The table below lists the minimum direct gap and electronic permittivity of 10 crystals that contain oxygen, all calculated with AM05 in VASP 6.6.1.

```
crystal                    minimum direct gap (eV)  electronic relative permittivity
TiSiO4 (F-43m)                                4.27                              2.60
BeO (P4_2/mnm)                                7.19                              3.03
Ca2SiO4 (I4/mmm)                              5.12                              3.78
Sr2SiO4 (I4/mmm)                              4.64                              3.82
SrSiO3 (cubic perovskite)                     3.63                              3.96
SiO2 (Pa-3)                                   4.45                              4.02
MgTiO3 (P4mm)                                 3.16                              4.08
HfGeO4 (I-4m2)                                3.32                              4.20
Be4S3O (P-43m)                                2.40                              5.23
SrTiO3 (P4mm)                                 2.30                              6.16
```

Among the entries, SrTiO3 has the highest electronic permittivity at 6.16, while TiSiO4 has the lowest, at 2.60. The electronic permittivity and the minimum direct gap tend to move in opposite directions: where the electronic permittivity is higher, the minimum direct gap is mostly smaller. The tendency does not hold for every pair. Ca2SiO4 has the higher electronic permittivity (3.78 against 2.60 for TiSiO4), yet its minimum direct gap of 5.12 eV is larger than that of TiSiO4, at 4.27 eV.